Calculated band gaps for crystals that contain selenium

The rows hold 12 crystals that contain selenium. Their band gaps are calculated values, obtained with PBEsol+D3(BJ) in SIESTA. PBE was used for the relaxation that preceded these calculations. The mean atomic masses need no calculation. The formulas fix them.

\begin{tabular}{lrrr}
\hline
crystal & structure & mean atomic mass (u) & band gap (eV) \\
\hline
Mg2SeS & R3m & 39.91 & 2.6 \\
AlAgSeS & Cc & 61.47 & 1.5 \\
K2SeBr6 & I4/mmm & 70.73 & 1.5 \\
Mg7Te6Se & R-3m & 72.48 & 0.4 \\
RbK3Se2Br12 & P-4m2 & 73.31 & 1.5 \\
RbKSeBr6 & I-4m2 & 75.88 & 1.5 \\
KInSe2 & I-42d & 77.97 & 1.4 \\
Mg4Zn3HgTe6Se2 & Cm & 88.59 & 1.2 \\
Cd5Te2Se3 & Imm2 & 105.42 & 0.3 \\
Mg4ZnHg3Te6Se2 & Cm & 105.49 & 0.8 \\
Mg2Hg2Te3Se & Pmm2 & 113.95 & 0.6 \\
CdHgTeSe & P3m1 & 129.89 & 0.0 \\
\hline
\end{tabular}

Sort the rows by band gap, and the mean atomic mass mostly falls. One exception is KInSe2. Its band gap is larger than that of Mg7Te6Se, 1.4 eV against 0.4 eV. Yet its mean atomic mass is higher, 77.97 u against 72.48 u. Compare also Mg2Hg2Te3Se and Cd5Te2Se3. Mg2Hg2Te3Se has the larger band gap: 0.6 eV, while Cd5Te2Se3 has 0.3 eV. Its mean atomic mass is nevertheless higher: 113.95 u, while Cd5Te2Se3 has 105.42 u. The mean band gap is 0.6 eV for the 6 crystals that contain tellurium, and 1.7 eV for the rest.